### Calculated band gap and mean nearest-neighbour distance of crystals of space group Cm

This section reports band gap and mean nearest-neighbour distance of 14 crystals of space group Cm, computed with PBE in VASP 6.6.1. Unlike the other columns, the mean atomic mass is obtained from the formula and not computed.

```
crystal,band gap (eV),mean atomic mass (u),mean nearest-neighbour distance (Å)
VCrH,0.000,34.65,1.783
Ti2Si2SN4O,1.968,25.60,1.797
Zn6Al3GaO12,1.442,33.41,1.952
HfMo2N3,0.000,68.74,2.186
AlGaIn3As3N2,0.000,69.39,2.214
Al2GaAs2P,1.473,50.75,2.420
RbNaAu6S4,1.057,118.21,2.466
MnZnCd2Se4,0.336,82.63,2.550
ZnCdPBr,0.000,72.17,2.593
Al2GaIn4BSb8,0.000,97.99,2.623
AlGa3Sb4,0.000,90.40,2.691
Mg3Zn5Te8,1.374,88.79,2.703
In3NiSn,0.000,104.37,2.838
Ge3Sn2Te5,0.284,109.33,2.926
```

- A higher mean atomic mass mostly goes with a larger mean nearest-neighbour distance in this set.
- The tendency does not hold for RbNaAu6S4 compared with Mg3Zn5Te8. With a higher mean atomic mass (118.21 u, against 88.79 u for Mg3Zn5Te8), RbNaAu6S4 has a smaller mean nearest-neighbour distance, 2.466 Å against 2.703 Å.
- In this table the mean nearest-neighbour distance is largest for Ge3Sn2Te5 and smallest for VCrH, with values of 2.926 Å and 1.783 Å.

With PBE, calculated band gaps are typically smaller than measured ones.